Calculated maximum gap near the Fermi level and outward shift of the neighbours of point defects in crystals that contain hafnium

Here I report calculated maximum gap near the Fermi level and outward shift of the neighbours for 10 point defects in crystals that contain hafnium. All values come from PBE calculations carried out in the unnamed plane-wave code.

| crystal | crystal structure | defect | max. gap near the Fermi level (eV) | mean outward shift of neighbours (Å) |
|---|---|---|---|---|
| HfTiO4 | C2/m | Hf vacancy, cell of 35 atoms | 2.5 | 0.3 |
| Zr2HfTiSi4O16 | C2 | Si vacancy (site 1 of 3), cell of 23 atoms | 2.2 | 0.2 |
| HfGeO4 | I4_1/a | Hf-on-Ge antisite, cell of 24 atoms | 4.2 | 0.2 |
| LaHf2AgO6 | Pmn2_1 | Hf vacancy, cell of 39 atoms | 2.6 | 0.1 |
| HfZnFe2O6 | R3 | O vacancy (site 2 of 2), cell of 39 atoms | 0.5 | 0.1 |
| HfTi3O8 | Immm | Hf-on-Ti antisite (site 2 of 2), cell of 36 atoms | 2.1 | 0.1 |
| HfSnO4 | Cmmm | Sn-on-Hf antisite, cell of 24 atoms | 2.0 | 0.0 |
| HfSiO4 | I4_1/amd | Si-on-Hf antisite, cell of 36 atoms | 3.2 | 0.0 |
| ZrHfTi2O8 | I-4 | O vacancy (site 2 of 2), cell of 23 atoms | 2.4 | -0.1 |
| Hf3TiO8 | I-42m | O vacancy (4-fold site), cell of 23 atoms | 2.6 | -0.1 |

In these data, knowing the maximum gap near the Fermi level of a crystal says little about its outward shift of the neighbours. In terms of maximum gap near the Fermi level, the Hf-on-Ge antisite in HfGeO4 (4.2 eV) and the O vacancy in HfZnFe2O6 (0.5 eV) mark the two ends of the set.